The following 7 films that contain hafnium were calculated with PBEsol. The program was the unnamed code. The table shows their mean nearest-neighbour distance, density of states near the Fermi level and work function.

| crystal | crystal structure | film | mean nearest-neighbour distance (Å) | DOS within 0.2 eV of the Fermi level (states/eV per atom) | work function (eV) |
|---|---|---|---|---|---|
| HfTa2Si3C6(11-20) | – | 10 Å, Hf at the surface | 1.917 | 0.3 | 3.16 |
| Hf3N2(11-20) | R-3m | 11.2 Å | 2.169 | 0.5 | 3.18 |
| HfTiCN(11-20) | R-3m | 7.8 Å | 2.092 | 0.3 | 3.37 |
| HfTaNbC3(100) | Imm2 | 9.5 Å | 2.159 | 0.3 | 3.87 |
| Hf3Ta2NbSi4(100) | – | 14 Å, Nb at the surface | 2.555 | 0.7 | 4.33 |
| HfTa4C5(100) | C2/m | 4.6 Å | 2.042 | 0.6 | 4.52 |
| HfCoNiSi2(010) | C2/m | 7.4 Å | 2.313 | 0.9 | 4.71 |

The density of states near the Fermi level and the mean nearest-neighbour distance tend to rise together. Where the density of states near the Fermi level is higher, the mean nearest-neighbour distance is mostly larger too. Compare HfTa4C5(100) and HfTaNbC3(100). The density of states near the Fermi level of HfTa4C5(100) is higher, at 0.6 states/eV per atom against 0.3 states/eV per atom. Yet its mean nearest-neighbour distance is smaller: 2.042 Å against 2.159 Å.